Calculated bulk modulus, Debye temperature and mean nearest-neighbour distance for crystals of space group Pm-3m

The table below gives bulk modulus, Debye temperature and mean nearest-neighbour distance for 12 crystals of space group Pm-3m, all calculated with PET-OMAD-S using UPET 0.3.1.

| crystal | bulk modulus (GPa) | elastic Debye temperature (K) | mean nearest-neighbour distance (Å) |
|---|---|---|---|
| Cs3KCl4 | 14 | 146.2 | 3.39 |
| ZrTi3C4 | 228 | 764.7 | 2.21 |
| Zr3HfC4 | 226 | 591.3 | 2.33 |
| Mg4Te3S | 59 | 319.6 | 2.88 |
| Ca4SO3 | 86 | 586.1 | 2.53 |
| Cs3RbH4 | 8 | 155.1 | 3.09 |
| NbV3C4 | 298 | 807.7 | 2.11 |
| YIn3N4 | 159 | 503.5 | 2.36 |
| Ca4Te3Se | 37 | 261.5 | 3.10 |
| Li4H3I | 31 | 365.6 | 2.50 |
| Sc4Bi3Sb | 63 | 244.5 | 2.95 |
| Rb4ClF3 | 24 | 211.0 | 2.98 |

On the whole, mean nearest-neighbour distance falls as Debye temperature rises in this table, with some exceptions. Ca4Te3Se does not fit the trend. Compared with Rb4ClF3, its Debye temperature is higher (261.5 K against 211.0 K), while its mean nearest-neighbour distance is larger (3.10 Å against 2.98 Å).